# Results: degrees of spin polarisation near the Fermi level for crystals of three elements

The table below lists the degrees of spin polarisation near the Fermi level of 9 crystals of three elements, which I calculated with optB88-vdW in VASP. Structure relaxation was done earlier, with PBE. The mean atomic mass in the table is not a calculated result. It follows from the formula.

| crystal | mean atomic mass (u) | degree of spin polarisation (%) |
|---|---|---|
| FeNiH4 (Cmmm) | 20 | 67 |
| FeNiB (Fmmm) | 42 | 12 |
| ZrRu2N3 (I4/mmm) | 56 | 10 |
| MnCoNi2 (F-43m) | 58 | 52 |
| CrPbO3 (cubic perovskite) | 61 | 100 |
| CoNi2Pd (F-43m) | 71 | 75 |
| Nb2Co3Ag (R-3m) | 78 | 20 |
| MnCoRu2 (Imm2) | 79 | 3 |
| CoIrRu (Imm2) | 117 | 14 |

In this set, knowing the mean atomic mass of a crystal tells me little about its degree of spin polarisation near the Fermi level. I get the highest degree of spin polarisation near the Fermi level for CrPbO3, at 100 %, and the lowest degree of spin polarisation near the Fermi level for MnCoRu2, at 3 %.